The following table gives calculated values of the elastic constant C44, Debye temperature and band gap for 9 crystals that contain potassium. All calculations were carried out with PBE in Quantum ESPRESSO 7.5.

```
crystal         structure  C44 (GPa)  elastic Debye temperature (K)  band gap (eV)
KAgSiF6             F-43m        7.7                            230          3.289
KYF4                 R-3m       25.4                            361          7.133
K2O          antifluorite        7.5                            276          1.764
K2ReI6              Fm-3m        4.9                             89          0.799
KH              rock salt       10.3                            313          3.435
KCl             rock salt        6.6                            231          5.083
RbKH2              P4/mmm        8.9                            238          2.856
KNbO3    cubic perovskite       93.0                            699          1.531
KMgH3    cubic perovskite       38.2                            601          2.466
```

Crystals with a higher Debye temperature tended to have a higher elastic constant C44 as well. One exception was K2O: its Debye temperature was higher than that of KAgSiF6 (276 K against 230 K), yet its elastic constant C44, 7.5 GPa, was lower than the 7.7 GPa of KAgSiF6.